## The minimum direct gaps of crystals that contain selenium

The table below lists the minimum direct gaps of 8 crystals that contain selenium, which I calculated with LDA in Quantum ESPRESSO 7.5. The crystal structures had been relaxed beforehand with a different method, PBEsol. Unlike the other values, the mean atomic mass follows from the chemical formula and not from the calculations.

| crystal | structure | mean atomic mass (u) | minimum direct gap (eV) |
|---|---|---|---|
| ZrSe2 | P4_2/nmc | 83.1 | 0.4 |
| MgCdSe2 | R3m | 73.7 | 1.0 |
| NaAsTeSe | P3m1 | 76.1 | 0.7 |
| Cd5Te4Se | I-4 | 115.1 | 0.4 |
| Zn3SeS2 | P6_3mc | 56.5 | 1.4 |
| Mg2Zn2SeS3 | P3m1 | 44.3 | 1.8 |
| Zn2SeS | R3m | 60.4 | 1.3 |
| Pb2SeS | P-4m2 | 131.4 | 0.8 |

- On the whole, crystals with a higher mean atomic mass have a smaller minimum direct gap, though the rule is not strict.
- Not every pair fits. For Pb2SeS and ZrSe2 the mean atomic mass is 131.4 u and 83.1 u, the minimum direct gap 0.8 eV and 0.4 eV, so Pb2SeS has the larger minimum direct gap in spite of its higher mean atomic mass.
- The 3 crystals that contain zinc have a mean minimum direct gap of 1.5 eV, the others one of 0.7 eV.